Using rev-vdW-DF2 as implemented in VASP, we computed the density of states near the Fermi level and mean nearest-neighbour distance of 10 crystals that contain nickel. The table below summarizes these values.

<table>
<tr><th>crystal</th><th>DOS within 0.2 eV of the Fermi level (states/eV per atom)</th><th>mean nearest-neighbour distance (Å)</th></tr>
<tr><td>NiSe (wurtzite)</td><td>1.1</td><td>2.301</td></tr>
<tr><td>Ni4Te3Se (P4mm)</td><td>1.0</td><td>2.465</td></tr>
<tr><td>LaNi2Si2 (I4/mmm)</td><td>0.8</td><td>2.506</td></tr>
<tr><td>TaNiSi2 (I4/mmm)</td><td>0.8</td><td>2.587</td></tr>
<tr><td>Al3NiW (I4mm)</td><td>0.6</td><td>2.591</td></tr>
<tr><td>NiSBr (Pmmn)</td><td>0.6</td><td>2.293</td></tr>
<tr><td>Al3Ni (Pmmm)</td><td>0.4</td><td>2.634</td></tr>
<tr><td>Ni4PtSi5 (P4/mmm)</td><td>0.4</td><td>2.474</td></tr>
<tr><td>NiB (Cmcm)</td><td>0.3</td><td>1.938</td></tr>
<tr><td>NiPtSi2 (Pmc2_1)</td><td>0.2</td><td>2.332</td></tr>
</table>

Among these crystals, Al3Ni has the largest mean nearest-neighbour distance at 2.634 Å, while NiB has the smallest at 1.938 Å. The density of states near the Fermi level does not follow the mean nearest-neighbour distance in any evident way across this set. The mean nearest-neighbour distance of Ni4Te3Se (2.465 Å) is close to that of Ni4PtSi5 (2.474 Å), whereas their density of states near the Fermi level is clearly different (1.0 states/eV per atom and 0.4 states/eV per atom).